**Table of volume per atom, net spin moment per atom, band gap on the k-point mesh and formation energy: crystals that contain lithium**

I used VASP 6.6.1 with PBE+U to calculate the volume per atom, net spin moment per atom, band gap on the k-point mesh and formation energy of the 10 crystals that contain lithium in this table. A gap below 0.1 eV counts as zero.

| crystal | structure | volume per atom (Å³) | net moment per atom (μB) | gap on the k-point mesh (eV) | formation energy (eV/atom) |
|---|---|---|---|---|---|
| Li2CoBiO4 | Cm | 11.25 | 0.002 | 0.00 | -1.66 |
| LiTi2MnF10 | Fdd2 | 14.24 | 0.286 | 0.00 | -3.51 |
| LiVCoO4 | Imma | 10.40 | 0.000 | 2.14 | -2.13 |
| LiVPO5 | Aem2 | 11.44 | 0.125 | 2.28 | -2.64 |
| Li2VCoF7 | Imma | 12.27 | 0.091 | 2.34 | -2.90 |
| CaLiNiF6 | P-31c | 12.48 | 0.333 | 2.51 | -3.01 |
| SrLiNiF6 | P-31c | 13.71 | 0.333 | 2.56 | -3.02 |
| LiTl2FeF6 | Fm-3m | 14.77 | 0.000 | 2.80 | -2.54 |
| LiCdFeF6 | P-31c | 12.68 | 0.000 | 4.00 | -2.75 |
| Li3CrF6 | P-4n2 | 10.42 | 0.300 | 4.14 | -3.14 |

As a rule in this table, a higher formation energy goes together with a smaller net spin moment per atom. CaLiNiF6 and LiTi2MnF10 go against this. CaLiNiF6 has the higher formation energy of the two, -3.01 eV/atom compared with -3.51 eV/atom, but its net spin moment per atom, 0.333 μB, is larger than the 0.286 μB of LiTi2MnF10. Among the entries, 3 crystals contain cobalt. Their mean net spin moment per atom is 0.031 μB, while the others average 0.197 μB.